### The formation energy and mean nearest-neighbour distance of crystals of space group Cmmm

For 10 crystals of space group Cmmm, the following table gives the formation energy and mean nearest-neighbour distance. All values were calculated with r2SCAN, using VASP.

```
crystal	formation energy (eV/atom)	mean nearest-neighbour distance (Å)
NaLiTa2O6	-2.8929	2.07
NbVO4	-2.8248	1.99
ZrHfTi2N4	-1.9391	2.20
Ti3CN2	-1.6978	2.13
NaLiTa2S6	-1.0640	2.51
NaLiTa2Se6	-0.8232	2.63
CdSn2Pb3Se6	-0.5713	2.93
TaWMo	-0.1082	2.75
In3CoNi2	-0.0962	2.59
AuPt3	0.0404	2.81
```

As a rule, though not always, the crystals whose formation energy is higher are also those whose mean nearest-neighbour distance is larger. An exception is In3CoNi2: its formation energy is higher than that of CdSn2Pb3Se6 (-0.0962 eV/atom against -0.5713 eV/atom), yet its mean nearest-neighbour distance is smaller (2.59 Å against 2.93 Å). Along NaLiTa2O6 -2.8929 eV/atom, NaLiTa2S6 -1.0640 eV/atom, NaLiTa2Se6 -0.8232 eV/atom, where one element moves down its group while the rest stay the same, the formation energy increases step by step. Looking down the column for formation energy, we find the highest value for AuPt3 (0.0404 eV/atom) and the lowest for NaLiTa2O6 (-2.8929 eV/atom).

It should be borne in mind that such calculations say nothing about whether each of these crystals can be prepared. Some are known only on paper.